### Formation energy and minimum direct gap for crystals that contain zinc

Below are the formation energy and minimum direct gap of 11 crystals that contain zinc. These were computed, not measured. We used r2SCAN as run in the unnamed plane-wave code.

```
crystal,formation energy (eV/atom),minimum direct gap (eV)
MgZn2O3 (P6_3mc),-2.04,1.9
ZnSnO3 (R-3),-1.72,2.3
ZnHgSe2 (Pna2_1),-0.54,0.5
Mg3ZnSe4 (Cmmm),-1.21,1.2
ZnAlGaO4 (Imma),-2.45,4.0
ZnAlNO (Pca2_1),-1.69,2.7
ZnCd2O3 (Imm2),-1.30,0.2
ZnP4 (P2_1/c),-0.15,0.5
NaTa3Zn2O10 (P4/mmm),-2.29,1.3
SrZn2AsP (P4mm),-0.70,0.6
TiZnTeC (R3m),0.16,0.5
```

The formation energy was highest for TiZnTeC (0.16 eV/atom) and lowest for ZnAlGaO4 (-2.45 eV/atom). Formation energy and minimum direct gap tended to move in opposite directions. A higher formation energy usually came with a smaller minimum direct gap.

ZnAlNO went against this. Its formation energy was higher than that of NaTa3Zn2O10 (-1.69 eV/atom against -2.29 eV/atom). Yet its minimum direct gap was larger: 2.7 eV against 1.3 eV. ZnHgSe2 and ZnCd2O3 also broke the trend. The formation energy of ZnHgSe2 was -0.54 eV/atom, and that of ZnCd2O3 was -1.30 eV/atom. So ZnHgSe2 had the higher formation energy. Even so, its minimum direct gap of 0.5 eV was larger than the 0.2 eV of ZnCd2O3. The mean formation energy was -1.92 eV/atom for the 6 crystals that contain oxygen. It was -0.49 eV/atom for all other crystals.